We start from a table of 11 crystals that contain copper. For each one it gives the c-axis product of resistivity and mean free path and formation energy, as calculated with r2SCAN in the unnamed code.

```json
[
  {"crystal": "AlCuRh2", "structure": "P4/mmm", "c-axis product of resistivity and mean free path (×10⁻¹⁶ Ω m²)": 7.07, "formation energy (eV/atom)": -0.565},
  {"crystal": "In2CuAu", "structure": "P-3m1", "c-axis product of resistivity and mean free path (×10⁻¹⁶ Ω m²)": 8.60, "formation energy (eV/atom)": -0.160},
  {"crystal": "GaCuAg", "structure": "P3m1", "c-axis product of resistivity and mean free path (×10⁻¹⁶ Ω m²)": 9.42, "formation energy (eV/atom)": 0.068},
  {"crystal": "TiAlCu", "structure": "I4mm", "c-axis product of resistivity and mean free path (×10⁻¹⁶ Ω m²)": 10.04, "formation energy (eV/atom)": -0.318},
  {"crystal": "La2CuAu", "structure": "P4/mmm", "c-axis product of resistivity and mean free path (×10⁻¹⁶ Ω m²)": 14.06, "formation energy (eV/atom)": -0.475},
  {"crystal": "Al2CuRh3", "structure": "P4/mmm", "c-axis product of resistivity and mean free path (×10⁻¹⁶ Ω m²)": 16.60, "formation energy (eV/atom)": -0.787},
  {"crystal": "TiCuPtW", "structure": "P4mm", "c-axis product of resistivity and mean free path (×10⁻¹⁶ Ω m²)": 18.22, "formation energy (eV/atom)": -0.177},
  {"crystal": "TiTaCu", "structure": "P4/nmm", "c-axis product of resistivity and mean free path (×10⁻¹⁶ Ω m²)": 19.34, "formation energy (eV/atom)": -0.065},
  {"crystal": "ZrTaCu2", "structure": "P-6m2", "c-axis product of resistivity and mean free path (×10⁻¹⁶ Ω m²)": 20.44, "formation energy (eV/atom)": 0.283},
  {"crystal": "Ti3AlCu2", "structure": "P4/mmm", "c-axis product of resistivity and mean free path (×10⁻¹⁶ Ω m²)": 22.19, "formation energy (eV/atom)": -0.190},
  {"crystal": "BaCuGe3", "structure": "I4mm", "c-axis product of resistivity and mean free path (×10⁻¹⁶ Ω m²)": 86.29, "formation energy (eV/atom)": -0.365}
]
```

Looking down the formation energy column, the largest value belongs to ZrTaCu2 (0.283 eV/atom) and the smallest to Al2CuRh3 (-0.787 eV/atom). If we sort the crystals by c-axis product of resistivity and mean free path, the formation energy goes up and down without a clear pattern. The 4 crystals that contain aluminium have a mean formation energy of -0.465 eV/atom. The others have a mean of -0.127 eV/atom.